## Crystals that contain sulfur: band gaps

Here are band gaps for 9 crystals that contain sulfur. The calculations used LDA and were carried out in Quantum ESPRESSO. The crystal structures were relaxed with r2SCAN before these calculations. The mean atomic mass is derived from the formula, not from the calculations.

```
crystal             band gap (eV)  mean atomic mass (u)
Hg4Se3S (P3m1)               0.00                   134
Pt4Se3S (Pm-3m)              0.00                   131
Zn2Pb2Se3S (Pm)              0.79                   102
ZnCd2HgS4 (P1)               0.52                    77
Ge2Sb2S5 (Cm)                0.37                    61
HfP2S6 (Fdd2)                2.27                    48
Cu3S4 (Fd-3m)                0.00                    46
Na2CaYCuS4 (P-42m)           1.46                    41
ScS (rock salt)              0.00                    39
```

The band gaps and the mean atomic masses in this table are not clearly related.

The band gaps here come from LDA. They are usually smaller than measured gaps.